The table below lists 9 point defects in crystals that contain iron with their density of states near the Fermi level, distance to the site's neighbours and maximum atomic spin moment, all calculated with r2SCAN in VASP.

\begin{tabular}{lrrrrr}
\hline
crystal & crystal structure & defect & DOS within 0.4 eV of the Fermi level (states/eV per atom) & mean distance to neighbours (Å) & max. spin moment of an atom (μB) \\
\hline
Fe2Pd3Pt3 & P4mm & 25\% Cu & 0.760 & 2.74 & 3.5 \\
Fe11Si5 & Pm-3m & 20\% Sb & 0.633 & 2.61 & 2.8 \\
Fe3CoNiPt & P4mm & 16.7\% Al & 0.619 & 2.62 & 3.2 \\
HfFe2 & cubic Laves & 25\% Ta & 0.562 & 2.91 & 2.4 \\
TiFe & CsCl type & 25\% Co & 0.527 & 2.57 & 1.2 \\
Fe2B & I4/mcm & Mn-doped, cell of 24 atoms & 0.480 & 2.51 & 2.8 \\
AlFe3 & Cu3Au type & 4.17\% Pd & 0.472 & 2.62 & 2.6 \\
FeCo & CsCl type & 12.5\% Sc & 0.423 & 2.56 & 2.9 \\
Fe9Co7 & Pm-3m & 11.1\% Mn & 0.391 & 2.49 & 3.2 \\
\hline
\end{tabular}

Crystals with a larger distance to the site's neighbours mostly have a higher density of states near the Fermi level as well, although this is a tendency rather than a strict rule. An exception appears with HfFe2 with 25% Ta and Fe11Si5 with 20% Sb. The density of states near the Fermi level of HfFe2 with 25% Ta is lower (0.562 states/eV per atom, against 0.633 states/eV per atom for Fe11Si5 with 20% Sb), even though HfFe2 with 25% Ta has the larger distance to the site's neighbours (2.91 Å, against 2.61 Å). For the distance to the site's neighbours, the two extremes are HfFe2 with 25% Ta, at 2.91 Å, and Fe9Co7 with 11.1% Mn, at 2.49 Å. The distance to the site's neighbours of Fe11Si5 with 20% Sb (2.61 Å) is close to that of AlFe3 with 4.17% Pd (2.62 Å). Their density of states near the Fermi level, however, is quite different, 0.633 states/eV per atom for Fe11Si5 with 20% Sb and 0.472 states/eV per atom for AlFe3 with 4.17% Pd.